Results for crystals of space group P3m1: band gaps

This entry records band gaps of 7 crystals of space group P3m1. The values were calculated with HSE03, using VASP 6.6.1. The crystal structures had been relaxed with PBEsol beforehand. The mean atomic mass was not calculated but followed from the formula.

| crystal | band gap (eV) | mean atomic mass (u) |
|---|---|---|
| Cd8Se3S5 | 1.47 | 81.03 |
| ScInN2 | 2.29 | 46.95 |
| BaAlSiH | 1.01 | 48.35 |
| Mg2Zn4Te3Se3 | 1.50 | 77.49 |
| YScAlN3 | 1.10 | 33.81 |
| Ge11Sn | 0.00 | 76.47 |
| BaBeS2 | 1.92 | 52.62 |

In band gap, the table spanned 0.00 eV (Ge11Sn) to 2.29 eV (ScInN2). Across these crystals, the band gap showed no clear dependence on the mean atomic mass. Mg2Zn4Te3Se3 and Ge11Sn had nearly the same mean atomic mass (77.49 u and 76.47 u) but clearly different band gap: 1.50 eV against 0.00 eV.

It remains open from these calculations whether all the crystals can be made. Several are only hypothetical.